**Calculated Debye temperature and volume per atom of crystals that contain scandium**

Listed here are 11 crystals that contain scandium together with their Debye temperature and volume per atom, as calculated in VASP at the r2SCAN level.

```
crystal     structure  elastic Debye temperature (K)  volume per atom (Å³)
ScIn3N4         Pm-3m                          560.1                  12.4
ScNbO4           Cmmm                          657.0                  11.9
YScO3        P6_3/mmc                          573.6                  13.6
ScTi             Pmma                          374.0                  20.7
ScAl2N3         I-4m2                          705.6                  11.7
Sc3GaO          Pm-3m                          521.8                  16.4
Sc3MnS4         Pm-3m                          494.8                  17.6
Sc5InN6        P4/mmm                          795.3                  11.7
YScInN3          P3m1                          591.7                  12.9
YSc4N5           I4/m                          823.3                  12.1
ScPdSb   half-Heusler                          321.4                  21.3
```

Among the 5 crystals that contain nitrogen, the volume per atom averages 12.2 Å³. Among the remaining crystals it averages 16.9 Å³. There is a broad tendency for the volume per atom to fall as the Debye temperature rises, with some exceptions. Compare YSc4N5 and ScAl2N3: the Debye temperature is higher for YSc4N5 (823.3 K as opposed to 705.6 K), yet the volume per atom of YSc4N5 is larger, at 12.1 Å³ against 11.7 Å³.